Calculations with PBE+D3 in CP2K were carried out for 19 crystals of space group Pm. The table gives the resulting mean nearest-neighbour distance and lattice parameter b. The column for mean atomic mass is computed from the formula of each crystal and is independent of the method used.

```
crystal         mean nearest-neighbour distance (Å)  mean atomic mass (u)  b (Å)
Al2Ga2Sb2AsP                                  2.483                    68   4.17
AlGa2InSb2As2                                 2.553                    84   4.28
InB3Sb2P2                                     2.072                    57   3.33
Bi4Sb4Te3Se3S6                                2.822                   107   4.12
AlIn7Sb7As                                    2.767                   110   4.60
AlIn7AsN7                                     2.139                    63   3.54
AlGa2InBiSbAs2                                2.565                    95   4.32
Zn2Hg2SeS3                                    2.420                    88   4.00
AlGaSbP                                       2.455                    62   4.13
AlIn5Sb4AsN                                   2.530                    98   4.35
AlGa2InBi2As2                                 2.577                   106   4.35
AlIn5Sb4As2                                   2.693                   103   4.52
Ga2In2AsP3                                    2.438                    67   4.06
Al3GaSb2As2                                   2.532                    68   4.21
Bi4Sb4Te5SeS6                                 2.844                   112   4.16
Bi3SbTe6                                      3.096                   151   4.42
AlInSbAs                                      2.595                    85   4.35
Al3Ga3Sb4As2                                  2.578                    77   4.28
Sn2Se3S                                       2.699                    84   3.86
```

Of the crystals in the table, Bi3SbTe6 has the largest mean nearest-neighbour distance at 3.096 Å, and InB3Sb2P2 the smallest at 2.072 Å. A higher mean atomic mass mostly goes together with a larger mean nearest-neighbour distance in this table.

The tendency does not hold for Zn2Hg2SeS3 and Al3GaSb2As2: with 88 u the mean atomic mass of Zn2Hg2SeS3 is higher than the 68 u of Al3GaSb2As2, while the mean nearest-neighbour distance of Zn2Hg2SeS3, 2.420 Å, is smaller than that of Al3GaSb2As2, 2.532 Å. The comparison of AlIn5Sb4AsN with Al3Ga3Sb4As2 gives a further counterexample. Here AlIn5Sb4AsN has the higher mean atomic mass (98 u versus 77 u), and its mean nearest-neighbour distance, at 2.530 Å, is nevertheless smaller than the value of 2.578 Å for Al3Ga3Sb4As2.